Calculations with VASP 6.6.1 at the r2SCAN level supply the basal-plane phonon-limited electron mobility at 300 K and formation energy of the 10 crystals of space group I-42d assembled in the table. The mobility also draws on other calculations: HSE06 bands from VASP, and GGA electron–phonon couplings from Quantum ESPRESSO.

```
crystal  basal-plane phonon-limited electron mobility at 300 K (cm²/(V s))  formation energy (eV/atom)
B2TeC                                                                 1033                       0.456
ZnBeS2                                                                 223                      -1.094
CdGeN2                                                                 881                      -0.119
ZnBeO2                                                                 192                      -2.294
GaAlP2                                                                 358                      -0.632
ZnBeSe2                                                                282                      -0.884
Si2BP                                                                 1259                      -0.205
Al2TeC                                                                 627                      -0.294
BSi2As                                                                1090                      -0.094
InAlN2                                                                 733                      -0.875
```

ZnBeO2 has the lowest basal-plane phonon-limited electron mobility at 300 K in the table, 192 cm²/(V s), whereas that of Si2BP, 1259 cm²/(V s), is the highest. The data suggest that the formation energy is generally higher in crystals whose basal-plane phonon-limited electron mobility at 300 K is higher. A counterexample is provided by Si2BP, whose basal-plane phonon-limited electron mobility at 300 K is higher than that of B2TeC (1259 cm²/(V s) against 1033 cm²/(V s)) while its formation energy is lower (-0.205 eV/atom against 0.456 eV/atom). A mean basal-plane phonon-limited electron mobility at 300 K of 1127 cm²/(V s) is found for the 3 crystals that contain boron, whereas the others reach an average of 471 cm²/(V s).